Computed band gap on the k-point mesh, maximum atomic spin moment and volume per atom in crystals of space group P-1

The table below lists the band gap on the k-point mesh, maximum atomic spin moment and volume per atom of 19 crystals of space group P-1, which I calculated with PBE+U in VASP 6.6.1. Gaps under 0.1 eV are given as zero.

| crystal | gap on the k-point mesh (eV) | max. spin moment of an atom (μB) | volume per atom (Å³) |
|---|---|---|---|
| Ca4GdAu2 | 0.00 | 7.12 | 31.52 |
| Ba2GdMoO6 | 1.28 | 6.83 | 15.52 |
| Sr2Mn2Ni5F18 | 3.96 | 4.67 | 12.91 |
| Mn4Fe3PtO12 | 1.11 | 4.66 | 10.65 |
| LiMnCu2F7 | 0.27 | 4.65 | 12.76 |
| Rb2MnCu3F10 | 0.53 | 4.59 | 15.83 |
| MnFe2Cu3O6 | 0.34 | 4.47 | 10.79 |
| NaFeGe3O8 | 3.07 | 4.26 | 15.35 |
| K2Fe2As2O9 | 3.11 | 4.19 | 17.98 |
| MnAg3I6O18 | 0.78 | 3.94 | 15.50 |
| ZnFeC2O6 | 3.55 | 3.77 | 10.01 |
| K2Na2Mn3O6 | 0.37 | 3.74 | 17.05 |
| La5FeOs3O16 | 0.00 | 3.71 | 13.18 |
| CaV4Cr3O12 | 0.32 | 3.71 | 10.59 |
| VCrMoO7 | 2.53 | 2.88 | 14.82 |
| V3CoAg3O8 | 0.89 | 2.69 | 13.46 |
| CaV2P4O14 | 2.09 | 1.91 | 12.64 |
| Sr2VSbO6 | 2.02 | 1.86 | 12.98 |
| VSnBiO5 | 2.19 | 0.00 | 16.57 |

Knowing the volume per atom of a crystal in this table tells us little about its maximum atomic spin moment. For Ba2GdMoO6 and MnAg3I6O18 the volume per atom is nearly the same, 15.52 Å³ and 15.50 Å³, whereas the maximum atomic spin moment is clearly different, 6.83 μB and 3.94 μB. The mean volume per atom is 13.81 Å³ for the 15 crystals that contain oxygen and 18.25 Å³ for all others. The volume per atom ranges from 10.01 Å³ for ZnFeC2O6 up to 31.52 Å³ for Ca4GdAu2.